# Point defects in crystals that contain mercury: calculated distance to the site's neighbours, maximum gap near the Fermi level and change in volume per atom

We calculated the distance to the site's neighbours, maximum gap near the Fermi level and change in volume per atom of 6 point defects in crystals that contain mercury with PBE+D3(BJ) in Quantum ESPRESSO 7.5, and the table collects the results.

| crystal | crystal structure | defect | mean distance to neighbours (Å) | max. gap near the Fermi level (eV) | change in volume (%) |
|---|---|---|---|---|---|
| CdHgI4 | P-4m2 | 25% Te | 2.8203 | 0.58 | -5.834 |
| Hg3SeS2 | C2 | P-doped, cell of 24 atoms | 2.4253 | 0.72 | -1.932 |
| Cd2Hg2I5Cl3 | Pmm2 | Au-doped, cell of 24 atoms | 2.7341 | 0.94 | -1.296 |
| HgIBr | P-4m2 | 25% Te | 2.7284 | 0.49 | -0.165 |
| Hg3TeS2 | C2 | Br-doped, cell of 24 atoms | 2.8233 | 0.37 | 1.050 |
| HgO | Pnma | Cl-doped, cell of 32 atoms | 2.4612 | 0.94 | 3.223 |

Cl-doped HgO has the largest change in volume per atom in the table, 3.223 %, and CdHgI4 with 25% Te the smallest, -5.834 %. In this table, the change in volume per atom and the distance to the site's neighbours show no clear relation.